For 17 crystals of two elements, we report the volume per atom and density as obtained from calculations with TASK, run in GPAW 26.7.0. The mean atomic mass is included for reference and comes from the formula, not from the calculations.

```
crystal  structure  mean atomic mass (u)  volume per atom (Å³)  density (g/cm³)
InAs      wurtzite                  94.9                 30.26             5.21
BaSi2    CdI2 type                  64.5                 28.49             3.76
CdS       wurtzite                  72.2                 27.70             4.33
AuSn     NiAs type                 157.8                 24.06            10.89
GaAs      wurtzite                  72.3                 23.97             5.01
GaP       wurtzite                  50.3                 21.51             3.89
ZnS       wurtzite                  48.7                 21.17             3.82
ZnO       wurtzite                  40.7                 12.59             5.37
SnO2        rutile                  50.2                 12.56             6.64
GaN       wurtzite                  41.9                 12.01             5.79
CuO           Cccm                  39.8                 11.54             5.72
TiO2      P4_2/mnm                  26.6                 11.12             3.98
AlN       wurtzite                  20.5                 10.94             3.11
SiC       wurtzite                  20.0                 10.73             3.10
SiC         P6_3mc                  20.0                 10.71             3.11
WC         WC type                  97.9                 10.56            15.40
MgB2        P6/mmm                  15.3                 10.36             2.45
```

In general, the density follows the mean atomic mass: where the mean atomic mass is higher, the density is usually higher too. Set against CuO, BaSi2 breaks the pattern: with 64.5 u its mean atomic mass is higher than the 39.8 u of CuO, but with 3.76 g/cm³ its density is lower than the 5.72 g/cm³ of CuO. Even with heavier atoms, BaSi2 ends up less dense than CuO, because its volume per atom of 28.49 Å³ exceeds the 11.54 Å³ of CuO by enough to compensate. Since density is simply mean atomic mass over volume per atom, nothing else is needed to explain this.